## Young's modulus and volume per atom of crystals that contain barium

The Young's modulus and volume per atom shown for these 8 crystals that contain barium come from PBEsol calculations run in GPAW 26.7.0.

```
crystal      structure  Young's modulus (GPa)  volume per atom (Å³)
BaS2              C2/c                   35.5                  28.5
BaTe2S         P-42_1m                   36.1                  31.6
BaCl2            P-62m                   41.6                  28.2
BaMg2Sb2         P-3m1                   64.2                  31.6
Ba3PbS4          Pm-3m                   66.0                  30.5
BaPd2      cubic Laves                   86.0                  20.8
Ba2HfO4         I4/mmm                  161.3                  16.5
KBaNbPbO6        F-43m                  210.4                  14.1
```

At 210.4 GPa, the Young's modulus of KBaNbPbO6 is the highest in the table. That of BaS2, at 35.5 GPa, is the lowest. Where the volume per atom is larger, the Young's modulus is usually lower.

Compared with BaS2, BaMg2Sb2 has the larger volume per atom (31.6 Å³ against 28.5 Å³) and still the higher Young's modulus (64.2 GPa against 35.5 GPa). Ba3PbS4 and BaCl2 form a further exception: Ba3PbS4 has the larger volume per atom (30.5 Å³ against 28.2 Å³), yet its Young's modulus is higher than that of BaCl2 (66.0 GPa against 41.6 GPa). A mean Young's modulus of 45.9 GPa holds for the 3 crystals that contain sulfur, and one of 112.7 GPa for the others.